### Point defects in crystals that contain cobalt: substitution energy and density of states near the Fermi level

The following table covers 7 point defects in crystals that contain cobalt and gives their substitution energy and density of states near the Fermi level as calculated with LDA in VASP 6.6.1.

```
crystal    crystal structure                      defect  substitution energy (eV)  DOS within 0.4 eV of the Fermi level (states/eV per atom)
CoSi2               fluorite  Cu-doped, cell of 24 atoms                      1.54                                                      0.260
Co3NiSi8                Pmmm  Fe-doped, cell of 24 atoms                      0.45                                                      0.307
TiCoNiSi6               I4mm  Mn-doped, cell of 36 atoms                      1.14                                                      0.407
FeCoNi2B4                 Pm  Mn-doped, cell of 32 atoms                      0.11                                                      0.414
Al6Co                   R-3m  Ga-doped, cell of 28 atoms                      0.19                                                      0.505
Co3Pd                   Pmm2  In-doped, cell of 32 atoms                      0.35                                                      1.031
Co2Pd              CdI2 type  Fe-doped, cell of 27 atoms                     -0.01                                                      1.083
```

Fe-doped Co2Pd tops the table in density of states near the Fermi level with 1.083 states/eV per atom. Cu-doped CoSi2 sits at the bottom with 0.260 states/eV per atom. The substitution energy and the density of states near the Fermi level mostly move in opposite directions across the table. One exception is In-doped Co3Pd compared with Mn-doped FeCoNi2B4. Its substitution energy is higher (0.35 eV against 0.11 eV), while its density of states near the Fermi level is higher (1.031 states/eV per atom against 0.414 states/eV per atom). For the 3 crystals that contain silicon, the density of states near the Fermi level averages 0.325 states/eV per atom. The rest average 0.758 states/eV per atom.